Calculated surface energy and mean nearest-neighbour distance for films that contain rhodium

Below you'll find 12 films that contain rhodium with their surface energy and mean nearest-neighbour distance. These are calculated values. The method was PET-MAD-S 1.6, run in UPET 0.3.1.

| crystal | crystal structure | film | surface energy (J/m²) | mean nearest-neighbour distance (Å) |
|---|---|---|---|---|
| RhRu(11-20) | WC type | 5.4 Å | 3.1 | 2.543 |
| RhW(100) | Pmma | 8.8 Å | 2.8 | 2.638 |
| PtRh(11-20) | R-3m | 6.8 Å | 2.3 | 2.625 |
| TiRh(11-20) | WC type | 8.6 Å | 2.2 | 2.564 |
| AlRh(110) | CsCl type | 8.5 Å | 2.1 | 2.537 |
| RhGe(001) | Pnma | 13.0 Å | 1.6 | 2.439 |
| Zr2Rh2BiSb(11-20) | R3m | 9.0 Å | 1.6 | 2.648 |
| LaRhO3(100) | Pnma | 11.4 Å | 1.5 | 2.088 |
| ThRhSi3(100) | I4mm | 8.5 Å | 1.3 | 2.509 |
| RhPb(10-11) | P6/mmm | 10.9 Å | 1.0 | 2.717 |
| BaAgRhAs2(100) | I-4m2 | 4.4 Å | 0.6 | 2.588 |
| Rb2LiRhCl6(10-10) | P-3m1 | 6.0 Å | 0.2 | 2.554 |

RhPb(10-11) comes out with the largest mean nearest-neighbour distance, 2.717 Å. At the other end is LaRhO3(100), with 2.088 Å. Mean nearest-neighbour distance and surface energy don't seem to be related here in any clear way.